**Minimum direct gap and volume per atom of crystals of space group P6_3/mmc**

Listed are 8 crystals of space group P6_3/mmc with their minimum direct gap and volume per atom, all computed at the revPBE+D3(BJ) level in CP2K.

| crystal | minimum direct gap (eV) | volume per atom (Å³) |
|---|---|---|
| InSe | 0.434 | 29.0 |
| AlInO3 | 2.659 | 11.0 |
| InTe | 0.431 | 34.9 |
| AlN | 3.741 | 9.5 |
| AlInS3 | 1.408 | 20.0 |
| GaS | 1.623 | 20.8 |
| GaSe | 0.883 | 24.1 |
| C | 5.121 | 5.6 |

The volume per atom ranges from 5.6 Å³ for C to 34.9 Å³ for InTe. Volume per atom and minimum direct gap tend to run opposite ways: a larger volume per atom mostly means a smaller minimum direct gap. Against this, GaS has a larger volume per atom than AlInS3 (20.8 Å³ against 20.0 Å³) but a larger minimum direct gap (1.623 eV against 1.408 eV). Crystals that contain aluminium (3 in the table) average 13.5 Å³ in volume per atom, the remaining ones 22.9 Å³.